The table lists the minimum direct gap, surface energy and ionisation energy of 6 films that contain platinum. All values come from calculations with PBEsol in the unnamed code.

```
crystal,crystal structure,film,minimum direct gap (eV),surface energy (J/m²),ionisation energy (eV)
PdPtTe4(010),P2_1/c,6.8 Å,0.354,0.334,4.895
K2PtC2(11-20),P-3m1,10.2 Å,0.605,0.398,2.338
Cs2Pt3Se2S2(110),Fmm2,5.6 Å,0.307,0.744,3.450
Cs2PtH3F3(110),Fmm2,12.4 Å,2.492,0.150,5.487
PtI2(001),P2_1/c,10.2 Å,0.577,0.474,5.739
K4PdPt(11-20),R-3m,10.7 Å,0.990,0.242,2.976
```

Crystals with a larger minimum direct gap tend to have a lower surface energy, though not in every case. One exception involves K2PtC2(11-20) and PdPtTe4(010). The minimum direct gap of K2PtC2(11-20) (0.605 eV) exceeds that of PdPtTe4(010) (0.354 eV), while its surface energy (0.398 J/m²) is higher than that of PdPtTe4(010) (0.334 J/m²). No crystal here exceeds Cs2Pt3Se2S2(110) in surface energy (0.744 J/m²), and none falls below Cs2PtH3F3(110) (0.150 J/m²).